For 12 crystals that contain tin, the mean nearest-neighbour distance, band gap and density were calculated with HSE06 in the unnamed plane-wave code. The results are given in the following table.

\begin{tabular}{lrrrr}
\hline
crystal & structure & mean nearest-neighbour distance (Å) & band gap (eV) & density (g/cm³) \\
\hline
AuSn & rock salt & 2.850 & 0.00 & 11.32 \\
RhSn2 & fluorite & 2.736 & 0.00 & 8.96 \\
Sn3Pb & I-42d & 3.035 & 0.00 & 8.17 \\
CuSn2 & fluorite & 2.797 & 0.00 & 7.42 \\
SnO2 & P4\_2/nmc & 2.006 & 2.75 & 7.34 \\
BaSnO3 & cubic perovskite & 2.231 & 2.61 & 7.21 \\
SnO2 & rutile & 2.059 & 2.93 & 6.94 \\
Ba2TiSnO6 & Fm-3m & 2.162 & 4.58 & 6.73 \\
BaSn5 & P6/mmm & 3.167 & 0.00 & 6.72 \\
SrSnO3 & I4/mcm & 2.157 & 3.54 & 6.41 \\
Si3Sn3N8 & Imm2 & 1.893 & 2.87 & 6.19 \\
Cu2ZnSnS4 & I-42m & 2.342 & 1.26 & 4.52 \\
\hline
\end{tabular}

- The 5 crystals that contain oxygen have a mean band gap of 3.28 eV, compared with 0.59 eV for the remaining crystals.
- The band gap tends to decrease as the mean nearest-neighbour distance increases. Crystals whose mean nearest-neighbour distance is larger mostly show a smaller band gap.
- The tendency is not followed by Ba2TiSnO6 and SnO2 (P4_2/nmc). Here Ba2TiSnO6 has the larger mean nearest-neighbour distance, 2.162 Å compared with 2.006 Å, while its band gap of 4.58 eV is larger than the value of 2.75 eV for SnO2 (P4_2/nmc).
- The results for SrSnO3 and Si3Sn3N8 do not follow the tendency either. SrSnO3 shows the larger mean nearest-neighbour distance of the two (2.157 Å compared with 1.893 Å), whereas its band gap, at 3.54 eV, is larger than the value of 2.87 eV obtained for Si3Sn3N8.